Calculated mean nearest-neighbour distance and density for crystals of space group P4/mmm

This entry lists 21 crystals of space group P4/mmm together with their mean nearest-neighbour distance and density, which I obtained from revPBE calculations in SIESTA. The column with mean atomic mass is taken from the formula, not from any calculation.

| crystal | mean nearest-neighbour distance (Å) | mean atomic mass (u) | density (g/cm³) |
|---|---|---|---|
| InSn | 3.346 | 116.76 | 6.644 |
| LiMg | 3.002 | 15.62 | 1.246 |
| Nb3W | 2.849 | 115.64 | 10.790 |
| PdIr | 2.758 | 149.32 | 16.594 |
| CuIr | 2.679 | 127.88 | 15.504 |
| Al2Cu | 2.538 | 39.17 | 3.876 |
| MnCd3O4 | 2.373 | 57.02 | 7.051 |
| ZrSnPb2O6 | 2.263 | 72.03 | 8.077 |
| Ca2NbBiO6 | 2.250 | 47.80 | 5.096 |
| TaNbC2 | 2.248 | 74.47 | 10.882 |
| Hf3NbN4 | 2.235 | 85.55 | 12.128 |
| Ba2ZrTiO6 | 2.214 | 50.97 | 5.920 |
| BaCaNb2O6 | 2.201 | 45.92 | 5.543 |
| Ba2TiTaO6 | 2.198 | 59.95 | 7.181 |
| K2TaNbO6 | 2.191 | 44.80 | 5.604 |
| Na2TaNbO6 | 2.164 | 41.58 | 5.401 |
| Sr2HfTiO6 | 2.163 | 49.76 | 6.126 |
| SrTi2PbO6 | 2.153 | 48.65 | 6.407 |
| NbSF2 | 2.137 | 40.74 | 3.366 |
| ScAlBi2O6 | 2.096 | 58.59 | 7.800 |
| TiAlBi2O6 | 2.091 | 58.88 | 8.126 |

On the whole, the density is higher where the mean atomic mass is higher. Compare InSn with TiAlBi2O6: the first has the higher mean atomic mass (116.76 u against 58.88 u) and still the lower density (6.644 g/cm³ against 8.126 g/cm³).

InSn is less dense than TiAlBi2O6 despite its heavier atoms, because each atom occupies more volume (29.18 Å³ against 12.03 Å³). The density ranges from 1.246 g/cm³ for LiMg to 16.594 g/cm³ for PdIr.